Computed Fermi velocity and lattice parameter a for crystals of space group I4/mmm

The table reports Fermi velocity and lattice parameter a for 10 crystals of space group I4/mmm. These values were not measured but calculated, with r2SCAN+rVV10 in VASP 6.6.1.

```
crystal  mean Fermi velocity (×10⁵ m/s)   a (Å)
NiCu2                              4.94  2.4937
Pt2Rh                              3.74  2.7450
Cu2Pt                              8.46  2.7965
CdCu2                             11.54  3.0276
GaCu2                             11.32  3.0318
V2W                                4.31  3.0430
Ti2Pd                              4.49  3.0983
WGe2                               4.71  3.3149
PdP2                               5.76  3.3194
TaAu2                              4.21  3.4054
```

Values of the Fermi velocity range from 3.74 ×10⁵ m/s for Pt2Rh to 11.54 ×10⁵ m/s for CdCu2. A clear correlation between Fermi velocity and lattice parameter a is not found in the present data. A mean Fermi velocity of 9.06 ×10⁵ m/s is obtained for the 4 crystals that contain copper, and one of 4.54 ×10⁵ m/s for the rest.